### Crystals of space group P3m1: calculated mean nearest-neighbour distance and density

I ran PET-OMat-S calculations in UPET 0.3.1 for 14 crystals of space group P3m1, and the table below gives the mean nearest-neighbour distance and density that came out of them. Unlike the other columns, the mean atomic mass was not calculated but simply taken from the formula.

```
crystal,mean nearest-neighbour distance (Å),density (g/cm³),mean atomic mass (u)
NbMo2CN2,2.1839,8.477,54
HfTa4NbC6,2.2429,12.899,89
CuAgAu3Sn3,2.7297,10.573,140
NiCuMo,2.5566,9.264,73
V3Pd3Pt2Ge2,2.5147,9.681,101
CaAl2GaAs,2.6374,3.539,48
AuPd2Sn2,2.7252,10.645,129
Si5SnPbC5,1.9948,5.119,44
Zn2CdS3,2.3872,4.249,57
HfTaNbC3,2.2555,11.562,81
CoRu6Mo3,2.6445,11.180,95
W4MoAs4C,2.4714,12.568,114
TiRu2MoN4,2.0393,8.143,50
Ni2Ir3Ru,2.5808,16.433,133
```

The mean nearest-neighbour distance follows the mean atomic mass fairly well, in the sense that crystals whose mean atomic mass is higher mostly have a larger mean nearest-neighbour distance too. Not every pair fits, though. HfTa4NbC6 has a mean atomic mass of 89 u and CaAl2GaAs one of 48 u, so HfTa4NbC6 is the one with the higher mean atomic mass, and still its mean nearest-neighbour distance of 2.2429 Å is smaller than the 2.6374 Å of CaAl2GaAs. Of all the crystals in the table, CuAgAu3Sn3 has the largest mean nearest-neighbour distance, at 2.7297 Å, while Si5SnPbC5 has the smallest, at 1.9948 Å.